The in-plane Young's modulus and mean nearest-neighbour distance of the 7 single layers in the following table are calculated values, obtained with CHGNet 0.3.0 as implemented in the chgnet package.

| crystal | in-plane Young's modulus (N/m) | mean nearest-neighbour distance (Å) |
|---|---|---|
| GaTlSeS | 32 | 2.5820 |
| Si5C3 | 62 | 1.8472 |
| LiBr | 7 | 2.5380 |
| RbF | 22 | 2.8125 |
| W2Se3S | 70 | 2.4848 |
| BP | 96 | 1.8870 |
| PbSe | 13 | 3.0335 |

Of all the crystals in the table, PbSe shows the largest mean nearest-neighbour distance (3.0335 Å) and Si5C3 the smallest (1.8472 Å). The in-plane Young's modulus and the mean nearest-neighbour distance tend to move in opposite directions: where the in-plane Young's modulus is higher, the mean nearest-neighbour distance is mostly smaller. The tendency does not hold for every pair. RbF has the higher in-plane Young's modulus (22 N/m against 7 N/m for LiBr), yet its mean nearest-neighbour distance of 2.8125 Å is larger than that of LiBr, at 2.5380 Å.